### Point defects in crystals that contain germanium: distance to the site's neighbours and change in volume per atom

We report the distance to the site's neighbours and change in volume per atom of 9 point defects in crystals that contain germanium, calculated at the PBEsol level with GPAW 26.7.0.

| crystal | crystal structure | defect | mean distance to neighbours (Å) | change in volume (%) |
|---|---|---|---|---|
| ZrPtGe | half-Heusler | Lu-doped, cell of 24 atoms | 2.718 | 0.959 |
| Cu3Ge | P-6m2 | In-doped, cell of 36 atoms | 2.718 | 1.484 |
| Ru4Si3Ge | R3 | Al-doped, cell of 32 atoms | 2.715 | -0.244 |
| Si3Ge2 | C2/m | In-doped, cell of 30 atoms | 2.542 | 1.349 |
| CdGeP2 | I-42d | As-doped, cell of 32 atoms | 2.513 | 0.763 |
| Si5Ge2SnC4 | P3m1 | Bi-doped, cell of 36 atoms | 2.490 | 3.999 |
| Si8GeC7 | Pm | 7.14% As | 2.328 | 3.720 |
| SiGe3O8 | Cmmm | Bi-doped, cell of 24 atoms | 2.129 | 7.429 |
| Ge3N4 | P6_3/m | 12.5% C | 1.894 | 2.087 |

With 7.429 %, the change in volume per atom of Bi-doped SiGe3O8 is the largest in the set. At the other end, Al-doped Ru4Si3Ge has -0.244 %. The data show a tendency for distance to the site's neighbours to be smaller where change in volume per atom is larger. This does not hold for In-doped Cu3Ge and As-doped CdGeP2: In-doped Cu3Ge has the larger change in volume per atom (1.484 % against 0.763 %), but its distance to the site's neighbours is larger (2.718 Å against 2.513 Å). A further exception is Bi-doped Si5Ge2SnC4: its change in volume per atom of 3.999 % is larger than the 2.087 % of Ge3N4 with 12.5% C, yet its distance to the site's neighbours of 2.490 Å is larger than that of Ge3N4 with 12.5% C (1.894 Å).